Band gaps of crystals that contain hafnium

The band gaps below were calculated for 14 crystals that contain hafnium with PBE0, using VASP 6.6.1. The structures were relaxed beforehand with PBE, a different method. The mean atomic mass follows from the formula alone and was not calculated.

```
crystal,structure,mean atomic mass (u),band gap (eV)
HfTiO4,P-4m2,48.39,4.578
HfGeO3,Amm2,59.82,4.225
KScHf2O6,Amm2,53.70,5.940
Mg2Hf3O8,P6_3mc,54.77,6.822
HfTiPb2O6,P4mm,73.68,4.552
HfSi2GeO8,P-1,36.27,5.085
HfTiO4,I4_1/a,48.39,5.569
Mg2HfTiO6,P4mm,37.10,5.020
ZrHfTi2O8,Cmm2,41.12,4.515
HfGeO4,P-4m2,52.52,3.119
ZrHfO4,P-4m2,55.62,6.661
HfTiSi2O8,P1,34.21,6.772
Hf3Ge3N8,P-6,61.82,3.410
HfTi3O8,Cmmm,37.51,4.131
```

Across these crystals, mean atomic mass and band gap do not follow each other in any clear way. Mean band gap: 3.960 eV for the 4 crystals that contain germanium, 5.456 eV for the others.

These calculations say nothing about whether each crystal can be made, and some of them have only been proposed on paper.